Below are 15 crystals that contain tungsten. For each one the density, transverse speed of sound and Poisson's ratio were calculated with SevenNet-0, using SevenNet.

| crystal | density (g/cm³) | transverse speed of sound (km/s) | Poisson's ratio |
|---|---|---|---|
| Nb2WCN2 (P3m1) | 10.19 | 3.429 | 0.3055 |
| Ta2WCN2 (P3m1) | 14.78 | 2.729 | 0.3093 |
| HfTi2WC4 (C2/m) | 9.70 | 3.341 | 0.3213 |
| HfWO5 (C2/m) | 7.23 | 3.004 | 0.3441 |
| HfWN (P3m1) | 15.25 | 2.231 | 0.3634 |
| TaWMoP3 (R3) | 10.25 | 2.515 | 0.3637 |
| WSiGe (Pmmn) | 10.82 | 2.175 | 0.3673 |
| W3Mo2Si10 (C2/m) | 8.29 | 2.687 | 0.3725 |
| CrW2MoN4 (P-3m1) | 11.96 | 2.394 | 0.4160 |
| Ta2WMo (Immm) | 15.64 | 1.657 | 0.4164 |
| TaNbW2 (P4/mmm) | 15.60 | 1.689 | 0.4165 |
| Ta3Cr2WC6 (P3) | 11.33 | 1.789 | 0.4278 |
| TaNbW2 (F-43m) | 15.61 | 1.617 | 0.4292 |
| TaCoW2 (F-43m) | 16.48 | 1.574 | 0.4314 |
| Mn3W (Fm-3m) | 11.63 | 1.679 | 0.4319 |

Sort the crystals by density. The transverse speed of sound then mostly falls. So a higher density tends to mean a lower transverse speed of sound. The trend has exceptions. One is Ta2WCN2. Its density is 14.78 g/cm³, above the 10.82 g/cm³ of WSiGe. But its transverse speed of sound, 2.729 km/s, is higher than the 2.175 km/s of WSiGe. Of all the crystals, TaCoW2 has the highest density. It is 16.48 g/cm³. At the other end stands HfWO5, with 7.23 g/cm³. On average, the density is 14.24 g/cm³ for the crystals that contain tantalum, of which there are 7. It is 10.63 g/cm³ for the rest.